# Formation energy, volume per atom, density of states near the Fermi level and density for a set of crystals of space group P4/mmm: calculated values

Calculations with PBEsol in Quantum ESPRESSO were carried out for 12 crystals of space group P4/mmm. The table gives the resulting formation energy, volume per atom, density of states near the Fermi level and density.

| crystal | formation energy (eV/atom) | volume per atom (Å³) | DOS within 0.2 eV of the Fermi level (states/eV per atom) | density (g/cm³) |
|---|---|---|---|---|
| PtIrW6 | 0.0150 | 15.3 | 0.84 | 20.18 |
| HfTaCN | -1.2689 | 11.2 | 0.31 | 14.32 |
| Y2InPdPb4 | -0.4282 | 24.5 | 0.51 | 10.38 |
| Zr3HfC4 | -0.9560 | 12.6 | 0.15 | 8.24 |
| Ti2NbPbO6 | -2.0703 | 11.4 | 0.74 | 7.17 |
| La6ZnInC2 | -0.1750 | 27.2 | 1.01 | 6.35 |
| V2GaAgO6 | -1.6392 | 10.5 | 0.31 | 5.95 |
| Mg2ZnPd | -0.4073 | 16.1 | 0.29 | 5.68 |
| SrCoPO2 | -0.8291 | 13.7 | 0.79 | 5.08 |
| Cs2AgAsBr6 | -1.1283 | 31.7 | 0.13 | 4.86 |
| Ca2TiCoO6 | -2.5070 | 10.6 | 0.40 | 4.44 |
| InH2F | -0.6260 | 15.2 | 0.07 | 3.70 |

As a rule, the crystals whose formation energy is higher are also those whose volume per atom is larger. The tendency is not without exceptions. One departure from the trend concerns PtIrW6 and Cs2AgAsBr6. With a formation energy of 0.0150 eV/atom, PtIrW6 lies above Cs2AgAsBr6 at -1.1283 eV/atom, but its volume per atom, 15.3 Å³, is smaller than that of Cs2AgAsBr6, 31.7 Å³. The largest volume per atom in the table belongs to Cs2AgAsBr6 (31.7 Å³), the smallest to V2GaAgO6 (10.5 Å³).